### Computed volume per atom, density of states near the Fermi level and formation energy of crystals that contain scandium

We calculated volume per atom, density of states near the Fermi level and formation energy for 9 crystals that contain scandium with PBE in VASP 6.6.1, and the results are collected in the table below. The average atomic mass needs no calculation of this kind, since the formula fixes it.

<table>
<tr><th>crystal</th><th>structure</th><th>volume per atom (Å³)</th><th>DOS within 0.2 eV of the Fermi level (states/eV per atom)</th><th>formation energy (eV/atom)</th><th>mean atomic mass (u)</th></tr>
<tr><td>ScP</td><td>rock salt</td><td>18.8</td><td>0.13</td><td>-1.507</td><td>38</td></tr>
<tr><td>ScRuP</td><td>P-62m</td><td>15.0</td><td>0.33</td><td>-1.191</td><td>59</td></tr>
<tr><td>ScIr2</td><td>cubic Laves</td><td>16.9</td><td>0.67</td><td>-0.745</td><td>143</td></tr>
<tr><td>Sc4AlInRu2</td><td>Pmmm</td><td>18.9</td><td>0.37</td><td>-0.564</td><td>65</td></tr>
<tr><td>ScGa2Ru</td><td>Heusler</td><td>15.7</td><td>0.44</td><td>-0.503</td><td>71</td></tr>
<tr><td>Sc3CoBC3</td><td>Cm</td><td>11.6</td><td>0.46</td><td>-0.478</td><td>30</td></tr>
<tr><td>Sc2Al</td><td>P6_3/mmc</td><td>21.4</td><td>1.25</td><td>-0.352</td><td>39</td></tr>
<tr><td>ScZn5</td><td>P6/mmm</td><td>16.3</td><td>0.39</td><td>-0.198</td><td>62</td></tr>
<tr><td>ScHf3</td><td>P6_3/mmc</td><td>22.6</td><td>0.74</td><td>-0.004</td><td>145</td></tr>
</table>

The density of states near the Fermi level is highest for Sc2Al, at 1.25 states/eV per atom, and lowest for ScP, at 0.13 states/eV per atom. In most cases a higher density of states near the Fermi level goes along with a higher formation energy. The trend breaks for ScIr2 and ScZn5. With 0.67 states/eV per atom against 0.39 states/eV per atom, the density of states near the Fermi level of ScIr2 is higher, while its formation energy of -0.745 eV/atom is lower than the -0.198 eV/atom of ScZn5.